## Band gap, surface energy and ionisation energy in a set of films that contain oxygen

Listed here are 10 films that contain oxygen with their band gap, surface energy and ionisation energy, calculated at the r2SCAN+D3(BJ)-ATM level using the unnamed code.

| crystal | crystal structure | film | band gap (eV) | surface energy (J/m²) | ionisation energy (eV) |
|---|---|---|---|---|---|
| SrTa2O6(11-20) | P-31m | 10.6 Å | 4.70 | 1.1 | 7.99 |
| HfSiO4(110) | I4_1/amd | 4.7 Å | 4.57 | 1.6 | 8.16 |
| ThGeO4(001) | I4_1/a | 14.3 Å | 4.55 | 1.2 | 7.04 |
| HfO2(100) | P4_2/nmc | 19.7 Å | 4.29 | 1.6 | 5.87 |
| LaAlO3(11-20) | R-3c | 10.7 Å | 4.26 | 1.7 | 6.46 |
| TiZnO3(10-11) | R-3 | 16.7 Å | 3.24 | 1.5 | 6.94 |
| Li2O(311) | antifluorite | 9.7 Å | 3.03 | 1.9 | 4.29 |
| TiO2(101) | I4_1/amd | 10.5 Å | 2.93 | 0.8 | 7.82 |
| MgZn2O3(11-20) | P3m1 | 8.2 Å | 2.17 | 1.4 | 5.77 |
| GaCuO2(10-10) | P6_3/mmc | 7.9 Å | 0.93 | 1.1 | 4.97 |

Among these crystals, the ionisation energy reaches its maximum of 8.16 eV for HfSiO4(110) and its minimum of 4.29 eV for Li2O(311). Crystals with a higher ionisation energy mostly have a larger band gap as well. Compared with HfO2(100), TiO2(101) has a higher ionisation energy, 7.82 eV against 5.87 eV. Its band gap, however, is smaller: 2.93 eV for TiO2(101) and 4.29 eV for HfO2(100). MgZn2O3(11-20) and Li2O(311) also depart from the tendency. Although the ionisation energy of MgZn2O3(11-20) is higher, at 5.77 eV compared with 4.29 eV for Li2O(311), its band gap (2.17 eV) is smaller than that of Li2O(311) (3.03 eV). Although the ionisation energy is almost equal for HfO2(100) (5.87 eV) and MgZn2O3(11-20) (5.77 eV), the band gap is 4.29 eV for HfO2(100) and 2.17 eV for MgZn2O3(11-20).